For 15 point defects in crystals that contain aluminium, I give the change in volume per atom and distance to the site's neighbours below. These are calculated values, obtained with PET-OMat-S as implemented in UPET 0.3.1.

```
crystal      crystal structure                                         defect  change in volume (%)  mean distance to neighbours (Å)
Ta3Al5                    Pmmm                                         20% Sn                   4.9                           2.9629
ScAl3N4                  Pm-3m                                          25% O                   3.5                           2.1341
TiNbAlC                  P-3m1                                         25% Hf                   2.3                           2.2330
LiAl                      R-3m  25% Mg, +2% biaxial strain in the (111) plane                   2.0                           2.8225
Al2Ga4AsP5                Pmm2                                       12.5% Cd                   1.9                           2.5444
AlCu                      C2/m                                          5% Hg                   1.4                           2.7771
Al2GaN3                     Cm                     Zn-doped, cell of 36 atoms                   0.7                           2.0285
Al6Cu3IrRu4               Amm2                                       16.7% Ga                   0.4                           2.7956
AlGa2N3                   Imm2                     Ti-doped, cell of 30 atoms                   0.4                           1.9477
MgAlInO4                   R3m                     Zn-doped, cell of 28 atoms                   0.2                           1.9964
Al5Mo                     R-3c                                        12.5% W                   0.0                           2.7890
ZrAl3                   I4/mmm                                       8.33% Zn                  -0.3                           2.9294
Al6Ag                      R-3                     Au-doped, cell of 28 atoms                  -0.4                           2.8697
Ta3AlC2               P6_3/mmc                                          25% N                  -0.8                           2.2341
Al3Ga2N5                  R-3m                                       16.7% Si                  -1.6                           1.9601
```

I find the largest change in volume per atom for Ta3Al5 with 20% Sn (4.9 %) and the smallest for Al3Ga2N5 with 16.7% Si (-1.6 %). Across this table, knowing the distance to the site's neighbours says little about the change in volume per atom. The distance to the site's neighbours hardly differs between TiNbAlC with 25% Hf (2.2330 Å) and Ta3AlC2 with 25% N (2.2341 Å), while the change in volume per atom does, at 2.3 % against -0.8 %.